For 12 crystals that contain nickel, the degree of spin polarisation near the Fermi level, density of states near the Fermi level and net spin moment per atom were calculated with vdW-DF, using SIESTA. The results are collected in the table that follows. Before these calculations, the structures were relaxed with a different method, PBEsol. The column for mean atomic mass stands apart from the others, since it is obtained from the formula alone.

```
crystal             degree of spin polarisation (%)  DOS within 0.2 eV of the Fermi level (states/eV per atom)  mean atomic mass (u)  net moment per atom (μB)
Ni2Pd (C2/c)                                   80.6                                                      1.586                    75                       0.6
Ni3Pd (R-3m)                                   76.5                                                      1.581                    71                       0.6
CoNi2 (CdI2 type)                              74.0                                                      1.173                    59                       1.0
CoNi2Pd2 (R3m)                                 73.6                                                      1.317                    78                       0.7
FeNi3Pd2 (P4mm)                                72.9                                                      1.330                    74                       0.9
AlNi7 (I4/mmm)                                 68.6                                                      1.247                    55                       0.3
FeNi (P4/mmm)                                  39.0                                                      0.602                    57                       1.6
AlCo2Ni (P2_1/m)                               37.4                                                      0.881                    51                       0.7
MnInNiAu (F-43m)                               31.3                                                      0.570                   106                       1.0
CoNiSn (P3m1)                                  23.6                                                      0.861                    79                       0.2
Co2NiIr (P2_1/m)                               21.6                                                      1.274                    92                       1.0
MnNi3 (Cu3Au type)                              8.7                                                      1.030                    58                       1.2
```

Among these crystals, Ni2Pd has the highest degree of spin polarisation near the Fermi level, at 80.6 %, and MnNi3 the lowest, at 8.7 %. As a rule, though not without exceptions, the degree of spin polarisation near the Fermi level rises with the density of states near the Fermi level.

The trend fails for Co2NiIr against FeNi: Co2NiIr leads in density of states near the Fermi level (1.274 states/eV per atom against 0.602 states/eV per atom), but its degree of spin polarisation near the Fermi level is lower (21.6 % against 39.0 %). MnNi3 and MnInNiAu form another exception: MnNi3 has the higher density of states near the Fermi level (1.030 states/eV per atom against 0.570 states/eV per atom), yet its degree of spin polarisation near the Fermi level of 8.7 % is lower than the 31.3 % of MnInNiAu. The 4 crystals that contain palladium have a mean degree of spin polarisation near the Fermi level of 75.9 %, the others one of 38.0 %.